## Calculated minimum direct gaps for crystals of two elements

This table covers 13 crystals of two elements. Listed are minimum direct gaps, calculated at the GLLB-SC level with GPAW 26.7.0. Geometries come from an earlier relaxation with HSE06. Mean atomic mass is taken from the formula and is not an output of the calculations.

| crystal | structure | minimum direct gap (eV) | mean atomic mass (u) |
|---|---|---|---|
| WO3 | ReO3 type | 3.101 | 57.96 |
| Li2O | Pnma | 9.578 | 9.96 |
| CdS | wurtzite | 2.384 | 72.23 |
| BiO2 | C2/c | 2.691 | 80.33 |
| Ta2O5 | C2/c | 5.823 | 63.13 |
| SnS2 | Fd-3m | 2.611 | 60.94 |
| SnS2 | I-42d | 3.762 | 60.94 |
| ZnTe | wurtzite | 1.894 | 96.49 |
| BeSe | zinc blende | 6.022 | 43.99 |
| HgSe | P3_221 | 2.381 | 139.78 |
| BeO | P4_2/mnm | 11.070 | 12.51 |
| BaO | rock salt | 4.570 | 76.66 |
| BaSe | CsCl type | 3.175 | 108.15 |

Minimum direct gap is largest for BeO (11.070 eV) and smallest for ZnTe (1.894 eV). Minimum direct gap generally runs against mean atomic mass: crystals whose mean atomic mass is higher mostly have a smaller minimum direct gap. BaSe and CdS do not fit this pattern. Mean atomic mass is higher for BaSe (108.15 u against 72.23 u), while its minimum direct gap is larger (3.175 eV against 2.384 eV). Another exception: BaO has a higher mean atomic mass than SnS2 (Fd-3m) (76.66 u versus 60.94 u), while its minimum direct gap is larger (4.570 eV versus 2.611 eV).